Overview of maximum gap near the Fermi level, defect formation energy and maximum shift of a host atom in point defects in crystals that contain silicon

Values of maximum gap near the Fermi level, defect formation energy and maximum shift of a host atom were calculated for 13 point defects in crystals that contain silicon using PBE in GPAW 26.7.0 and are tabulated here.

```
crystal   crystal structure                                                                     defect  max. gap near the Fermi level (eV)  defect formation energy (eV)  max. shift of a host atom (Å)
SiGe                     Cm                          Ge-on-Si antisite (site 4 of 5), cell of 30 atoms                               0.578                           0.1                          0.045
SiGe3O8                Cmmm                                           O interstitial, cell of 25 atoms                               1.827                           3.8                          0.685
Si2Ge                    Cm                          Si-on-Ge antisite (site 3 of 4), cell of 36 atoms                               0.434                          -0.1                          0.047
Si3Sn                   R3m                                        Si-on-Sn antisite, cell of 28 atoms                               0.345                           0.1                          0.181
Si7Ge                  C2/m                                          Li interstitial, cell of 33 atoms                               0.584                           0.3                          0.099
SiC                    P3m1                           C-on-Si antisite (site 1 of 5), cell of 40 atoms                               1.732                           4.2                          0.216
Si3Ge3N8               Imm2                          Si-on-Ge antisite (4-fold site), cell of 28 atoms                               1.909                          -1.8                          0.077
SiGe3S8                  C2                                  S vacancy (site 2 of 4), cell of 23 atoms                               1.497                           1.8                          0.542
Si5SnC6                  Cm                                           C interstitial, cell of 25 atoms                               0.411                           5.4                          0.522
Si                  diamond                                          Li interstitial, cell of 33 atoms                               0.598                           0.3                          0.086
TiSiC2                  R3m                                               Ti vacancy, cell of 27 atoms                               0.349                           7.4                          0.209
Si5Ge6Sn                 Cm                          Sn-on-Si antisite (site 4 of 5), cell of 36 atoms                               0.314                           0.2                          0.171
SiC7                  P-42m  H interstitial, +0.8% biaxial strain in the (001) plane, cell of 33 atoms                               1.009                           2.6                          0.427
```

- Ranked by maximum shift of a host atom, the crystals largely follow the same ranking in defect formation energy, but the match is not exact.
- Compare the S vacancy in SiGe3S8 and the Ti vacancy in TiSiC2: the maximum shift of a host atom is 0.542 Å for the S vacancy in SiGe3S8 and 0.209 Å for the Ti vacancy in TiSiC2, so the S vacancy in SiGe3S8 has the larger maximum shift of a host atom. Its defect formation energy is nevertheless lower, at 1.8 eV against 7.4 eV.
- The maximum shift of a host atom ranges from 0.045 Å for the Ge-on-Si antisite in SiGe to 0.685 Å for the O interstitial in SiGe3O8.

The energies refer to neutral defects and to exchange of atoms with the pure elements.